I've put the formation energy, effective electron mass and minimum direct gap of 14 crystals of space group R3 into the table below. The figures come from PBE calculations run in CP2K 2026.2. Just to be clear, the mean atomic masses are not computed results but are simply derived from the formulae.

| crystal | formation energy (eV/atom) | electron mass (mₑ) | minimum direct gap (eV) | mean atomic mass (u) |
|---|---|---|---|---|
| Na2Nb2S3O3 | −1.562 | 0.96 | 1.317 | 38 |
| KNaSb2O6 | −1.390 | 0.42 | 2.639 | 40 |
| Zr3Si3N8 | −1.085 | 0.95 | 2.441 | 34 |
| Y3AlO6 | −3.338 | 0.52 | 4.712 | 39 |
| Zr3Ge3N8 | −0.597 | 0.36 | 1.296 | 43 |
| MgHfZnSiO6 | −2.629 | 0.41 | 4.058 | 39 |
| KLiNb2O6 | −2.496 | 0.89 | 2.705 | 33 |
| Al3BiO6 | −2.325 | 0.61 | 2.630 | 39 |
| LuGa3O6 | −2.167 | 0.26 | 2.693 | 48 |
| LuAl2BiO6 | −2.559 | 0.44 | 2.843 | 53 |
| CsTlPb2F6 | −2.312 | 0.82 | 3.925 | 87 |
| LuAl3O6 | −3.043 | 0.37 | 4.981 | 35 |
| Cd2SiGeO6 | −1.653 | 0.22 | 1.883 | 42 |
| ZnCdSi2O6 | −1.983 | 0.32 | 2.951 | 33 |

The minimum direct gap ranges from 1.296 eV for Zr3Ge3N8 up to 4.981 eV for LuAl3O6. Broadly, the larger the minimum direct gap, the lower the formation energy, though the rule is not strict. The trend breaks down for ZnCdSi2O6 and Al3BiO6. Although ZnCdSi2O6 has the larger minimum direct gap of the two (2.951 eV and 2.630 eV), its formation energy is higher than that of Al3BiO6 (−1.983 eV/atom and −2.325 eV/atom). Averaged over the 4 crystals that contain aluminium, the minimum direct gap is 3.792 eV. For the others it is 2.591 eV.